The table below holds 9 crystals of three elements. Its columns give the minimum direct gap and volume per atom. The values come from calculations with PBEsol in CP2K.

```json
[
  {"crystal": "CaLiH3", "structure": "cubic perovskite", "minimum direct gap (eV)": 2.24, "volume per atom (Å³)": 9.16},
  {"crystal": "ZnSiN2", "structure": "Pna2_1", "minimum direct gap (eV)": 3.51, "volume per atom (Å³)": 10.37},
  {"crystal": "RbZnF3", "structure": "cubic perovskite", "minimum direct gap (eV)": 4.95, "volume per atom (Å³)": 14.02},
  {"crystal": "HfPbO3", "structure": "Amm2", "minimum direct gap (eV)": 2.60, "volume per atom (Å³)": 14.06},
  {"crystal": "Zn4SeS3", "structure": "Pm", "minimum direct gap (eV)": 1.64, "volume per atom (Å³)": 20.19},
  {"crystal": "Al4GaP5", "structure": "I-4", "minimum direct gap (eV)": 1.96, "volume per atom (Å³)": 20.69},
  {"crystal": "Ga4AsP3", "structure": "P-4m2", "minimum direct gap (eV)": 1.21, "volume per atom (Å³)": 21.04},
  {"crystal": "AlAgSe2", "structure": "P3m1", "minimum direct gap (eV)": 0.88, "volume per atom (Å³)": 21.22},
  {"crystal": "CdZnS2", "structure": "R3m", "minimum direct gap (eV)": 1.15, "volume per atom (Å³)": 22.20}
]
```

The volume per atom is largest for CdZnS2 (22.20 Å³). It is smallest for CaLiH3 (9.16 Å³). Look at the volume per atom and the minimum direct gap side by side. Where the volume per atom is larger, the minimum direct gap is mostly smaller.

An exception appears with RbZnF3 and CaLiH3. Of the two, RbZnF3 has the larger volume per atom: 14.02 Å³ versus 9.16 Å³. Its minimum direct gap, however, is larger: 4.95 eV versus 2.24 eV. RbZnF3 and HfPbO3 are a useful pair. They share nearly the same volume per atom (14.02 Å³ and 14.06 Å³). Yet their minimum direct gap is clearly different (4.95 eV and 2.60 eV).